## Change in volume per atom and distance to the site's neighbours for a set of point defects in crystals that contain aluminium

Set out below are the change in volume per atom and distance to the site's neighbours of 17 point defects in crystals that contain aluminium. Every value was calculated with VASP, using PBEsol.

```
crystal       crystal structure                                                               defect  change in volume (%)  mean distance to neighbours (Å)
Al3Ga3Sb4As2                 Cm                                                             12.5% Sn                  0.01                            2.602
TiTaAlC                   P-3m1                                           Mo-doped, cell of 32 atoms                 −0.68                            2.101
AlGaIn2Sb4                 Pmm2                                           Te-doped, cell of 32 atoms                  1.37                            2.850
AlIn2Sb2As                 P3m1   Pb-doped, +2% biaxial strain in the (0001) plane, cell of 24 atoms                  0.96                            2.875
InAlN2                     P3m1                      12.5% O, +1% biaxial strain in the (0001) plane                  1.23                            2.093
AlGa2Sb2As               Cmc2_1                                                               25% Te                  1.35                            2.739
Al2GaB2N5                   R3m                                                               25% Si                 11.41                            1.758
Al5As2P3                    R3m                                           Sn-doped, cell of 40 atoms                  1.24                            2.593
Al3Ga3As4P2                P3m1                                                             16.7% Si                 −0.19                            2.361
AlCo                  CsCl type                                                             12.5% Ni                  0.61                            2.457
AlIn2SbAs2                 P3m1                   12.5% Mg, −1.6% biaxial strain in the (0001) plane                  0.32                            2.612
Al5GaSbAs3P2                 Cm                                                             6.67% Zn                 −0.59                            2.483
MnAlGe                   P4/nmm                                                               25% Co                 −0.94                            2.574
AlGaNi2                 Heusler                                           Pb-doped, cell of 32 atoms                  2.98                            2.604
Al3GaO6                      R3                                           Sc-doped, cell of 40 atoms                  2.26                            2.065
AlRu                     P4/mmm  In-doped, −2.4% biaxial strain in the (001) plane, cell of 32 atoms                  1.16                            2.621
Al4As3P                    Amm2                                           Te-doped, cell of 32 atoms                  1.79                            2.695
```

Of the crystals in the table, Al2GaB2N5 with 25% Si has the largest change in volume per atom, at 11.41 %, and MnAlGe with 25% Co the smallest, at −0.94 %. The distance to the site's neighbours does not appear to follow the change in volume per atom in any consistent way here. Although the change in volume per atom of InAlN2 with 12.5% O, 1.23 %, is close to that of Sn-doped Al5As2P3, 1.24 %, their distances to the site's neighbours differ markedly, at 2.093 Å and 2.593 Å.